Consider the 11 crystals of three elements in the table below, whose formation energy and density have been obtained from PBE+D3(BJ) calculations run in VASP. The mean atomic mass in the table is not a result of the calculations but follows directly from the formula.

<table>
<tr><th>crystal</th><th>mean atomic mass (u)</th><th>formation energy (eV/atom)</th><th>density (g/cm³)</th></tr>
<tr><td>ReWSe4 (Pm)</td><td>114.32</td><td>−0.383</td><td>9.4</td></tr>
<tr><td>NiPtTe4 (C2/m)</td><td>127.36</td><td>−0.322</td><td>9.2</td></tr>
<tr><td>TaMoSe4 (Pmmn)</td><td>98.80</td><td>−0.731</td><td>8.0</td></tr>
<tr><td>CoCuSb6 (Pmn2_1)</td><td>106.63</td><td>0.032</td><td>7.9</td></tr>
<tr><td>Hf2TeSe3 (P2_1/m)</td><td>120.25</td><td>−1.199</td><td>7.8</td></tr>
<tr><td>Bi4Te3Se3 (C2/m)</td><td>145.56</td><td>−0.306</td><td>7.8</td></tr>
<tr><td>Sn4Te3S5 (Cm)</td><td>84.83</td><td>−0.326</td><td>5.4</td></tr>
<tr><td>Si6GeSn5 (Cm)</td><td>69.56</td><td>0.235</td><td>4.1</td></tr>
<tr><td>AlB7As8 (Pmm2)</td><td>43.88</td><td>0.485</td><td>4.0</td></tr>
<tr><td>HfCdCl6 (R3)</td><td>62.95</td><td>−1.662</td><td>3.9</td></tr>
<tr><td>B5SbN6 (R32)</td><td>21.65</td><td>−0.471</td><td>3.4</td></tr>
</table>

The mean atomic mass and the density tend to rise together: where the mean atomic mass is higher, the density is usually higher too. Bi4Te3Se3 and ReWSe4 go against this tendency. Bi4Te3Se3 has the higher mean atomic mass (145.56 u against 114.32 u), yet its density is lower: 7.8 g/cm³ against 9.4 g/cm³. One might expect Bi4Te3Se3, with its heavier atoms, to be the denser crystal. Its atoms, however, occupy more space, with a volume per atom of 31.0 Å³ compared with 20.3 Å³ for ReWSe4. Density is the mean atomic mass divided by the volume per atom, and here the larger volume wins, so Bi4Te3Se3 is the less dense. We find another departure from the pattern in Hf2TeSe3 and TaMoSe4. With 120.25 u, the mean atomic mass of Hf2TeSe3 is higher than the 98.80 u of TaMoSe4, and yet the density of Hf2TeSe3, 7.8 g/cm³, is lower than that of TaMoSe4, 8.0 g/cm³. Among the crystals, 4 contain selenium. Their mean density is 8.2 g/cm³, against 5.4 g/cm³ for the others. The density ranges from 3.4 g/cm³ for B5SbN6 up to 9.4 g/cm³ for ReWSe4.